We calculated the band gap and formation energy of 8 crystals of space group R3 that contain sulfur with PBEsol, using Quantum ESPRESSO. The values are collected below. Only the mean atomic mass is not a calculated value. It is derived from the formula.

| crystal | band gap (eV) | formation energy (eV/atom) | mean atomic mass (u) |
|---|---|---|---|
| Li2TaVS6 | 0.359 | −0.9089 | 44 |
| Al2GaInS6 | 1.611 | −0.8300 | 43 |
| Li2TaNbS6 | 0.926 | −1.0614 | 48 |
| Al3GaS6 | 1.843 | −0.9736 | 34 |
| ScAl2GaS6 | 1.399 | −1.1506 | 36 |
| Li2TaOsS6 | 0.000 | −0.6918 | 58 |
| ScGa2InS6 | 1.214 | −0.8960 | 49 |
| ZrCdAu6Se3S3 | 0.263 | −0.2509 | 123 |

At the two ends of the band gap range are Al3GaS6, with 1.843 eV, and Li2TaOsS6, with 0.000 eV. There is a general tendency for the band gap to be smaller in crystals where the mean atomic mass is higher.

ScGa2InS6 and Li2TaVS6 break the pattern. ScGa2InS6 has the higher mean atomic mass, 49 u to 44 u, but its band gap is larger, 1.214 eV to 0.359 eV. Among the 4 crystals that contain gallium, the band gap averages 1.517 eV. The other crystals average 0.387 eV.